None of the values in this table are measured. The density of states near the Fermi level, surface energy and mean nearest-neighbour distance of these 20 films that contain aluminium come from PBEsol calculations carried out in the unnamed code.

| crystal | crystal structure | film | DOS within 0.2 eV of the Fermi level (states/eV per atom) | surface energy (J/m²) | mean nearest-neighbour distance (Å) |
|---|---|---|---|---|---|
| AlPd8(001) | I4/mmm | 5.8 Å | 1.27 | 1.946 | 2.6451 |
| AlCoCu(110) | I4mm | 6.0 Å | 1.04 | 2.031 | 2.4057 |
| AlCoAg(100) | I4mm | 7.2 Å | 1.02 | 2.123 | 2.4381 |
| Sr2AlO4(100) | I4/mmm | 9.4 Å | 0.95 | 1.052 | 2.0666 |
| TiAl5Ru6(010) | Cmmm | 6.3 Å | 0.95 | 2.505 | 2.5613 |
| AlCo(001) | C2/m | 7.8 Å | 0.83 | 2.167 | 2.4394 |
| TiAlMoC(11-20) | P-3m1 | 6.0 Å | 0.80 | 2.813 | 2.1894 |
| TiAlAg2(110) | P4/mmm | 8.4 Å | 0.79 | 1.414 | 2.7133 |
| MnAl(101) | P4/mmm | 8.5 Å | 0.79 | 2.024 | 2.5638 |
| Al3Ni2(11-20) | P-3m1 | 4.0 Å | 0.72 | 1.885 | 2.4030 |
| LaTiAl4(11-20) | P6/mmm | 6.7 Å | 0.69 | 1.258 | 2.7376 |
| Al4CuPt(11-20) | R-3m | 4.1 Å | 0.63 | 1.489 | 2.4489 |
| Al2RhOs(110) | Heusler | 8.4 Å | 0.59 | 2.588 | 2.5485 |
| Al4Ni3(001) | C2/m | 12.4 Å | 0.53 | 2.340 | 2.4125 |
| TaAl3(100) | I4/mmm | 7.7 Å | 0.51 | 2.183 | 2.6925 |
| MnAl2Si(10-10) | P6_3/mmc | 10.3 Å | 0.48 | 2.344 | 2.4442 |
| AlWO4(010) | P2_1/c | 6.8 Å | 0.41 | 1.147 | 1.8471 |
| Al3Cu3Ag(11-20) | R3m | 6.9 Å | 0.39 | 1.261 | 2.5421 |
| Al5Cu3Ru2(110) | C2/m | 7.9 Å | 0.37 | 1.917 | 2.4706 |
| AlB2PN2(100) | Imm2 | 6.4 Å | 0.08 | 2.126 | 1.5321 |

Knowing the mean nearest-neighbour distance of a crystal here tells you little about its density of states near the Fermi level.